### Results for crystals that contain iron: density of states near the Fermi level and degree of spin polarisation near the Fermi level

The values below are density of states near the Fermi level and degree of spin polarisation near the Fermi level of 10 crystals that contain iron, computed with PBE as implemented in FLEUR MaX-R8.1. Before these calculations, all structures had been relaxed with PBEsol.

| crystal | DOS within 0.2 eV of the Fermi level (states/eV per atom) | degree of spin polarisation (%) |
|---|---|---|
| FePt (CsCl type) | 1.299 | 81.0 |
| Mn4FeNiB4 (C2/m) | 0.863 | 14.1 |
| FePtB2 (Imma) | 0.531 | 50.9 |
| Fe2Ni3Pt3 (P4mm) | 0.852 | 55.3 |
| Ga6FeMo (C2/m) | 0.524 | 39.3 |
| Fe4Ni3Pt (C2/m) | 0.601 | 39.0 |
| BaFe2BiP (I4mm) | 0.781 | 22.4 |
| FeCoPd (Pmm2) | 0.691 | 60.9 |
| Mn2FePt3 (Pmmm) | 0.888 | 15.8 |
| TaFe2 (cubic Laves) | 1.298 | 16.6 |

Of all entries, FePt has the highest degree of spin polarisation near the Fermi level, 81.0 %, and Mn4FeNiB4 the lowest, 14.1 %. In this table, degree of spin polarisation near the Fermi level and density of states near the Fermi level show no clear relation.